Results for point defects in crystals that contain nitrogen: defect formation energy and gap between filled and empty levels

This table gathers calculated values of the defect formation energy and gap between filled and empty levels for 17 point defects in crystals that contain nitrogen. All of them come from PBEsol calculations run in GPAW 26.7.0.

\begin{tabular}{lrrrr}
\hline
crystal & crystal structure & defect & defect formation energy (eV) & gap between filled and empty levels (eV) \\
\hline
Si2Ge3SnN8 & C2 & Ge vacancy (site 1 of 2), cell of 27 atoms & 8.4 & 0.000 \\
ScAl2InN4 & P2/m & Sc vacancy, cell of 31 atoms & 8.3 & 0.000 \\
Y2AlN3 & R3 & Al vacancy (site 2 of 2), cell of 23 atoms & 7.6 & 0.000 \\
Al2B3N5 & C2 & B vacancy (site 2 of 2), cell of 29 atoms & 7.6 & 0.351 \\
AlBN2 & P-4m2 & B vacancy, cell of 63 atoms & 7.0 & 0.090 \\
Ge3Sn3N8 & Imm2 & Ge vacancy (6-fold site), cell of 27 atoms & 5.9 & 0.810 \\
Si2N2O & Cmc2\_1 & Si interstitial, cell of 41 atoms & 5.1 & 2.292 \\
Sc3In2N5 & C2/m & In-on-Sc antisite (site 2 of 2), cell of 30 atoms & 4.5 & 1.478 \\
AlIn2N3 & Cmc2\_1 & Al interstitial, cell of 37 atoms & 4.5 & 0.000 \\
Ge3N4 & P6\_3/m & N interstitial, cell of 43 atoms & 4.4 & 0.707 \\
Y2Sc3InN6 & C2/m & In-on-Y antisite, cell of 24 atoms & 4.1 & 0.920 \\
B3PN2 & Cm & P-on-N antisite (site 4 of 4), cell of 36 atoms & 3.1 & 0.665 \\
MgGeN2 & R3m & N interstitial, cell of 29 atoms & 2.9 & 0.178 \\
ScAlInN3 & P3m1 & N vacancy (next to 3 In and 3 Sc), −1.5\% biaxial strain in the (0001) plane, cell of 23 atoms & 2.7 & 0.000 \\
Si9Ge3N16 & P1 & Ge-on-Si antisite (site 4 of 9), cell of 28 atoms & 2.5 & 3.812 \\
ScAl2In3N6 & P3m1 & N vacancy (site 6 of 6), cell of 35 atoms & 1.5 & 0.000 \\
HfSi4GeN8 & I-4 & H interstitial, cell of 29 atoms & 1.1 & 0.000 \\
\hline
\end{tabular}

The 4 crystals that contain silicon have a mean gap between filled and empty levels of 1.526 eV, while the remaining crystals average 0.400 eV. No clear connection between the defect formation energy and the gap between filled and empty levels can be seen in these results.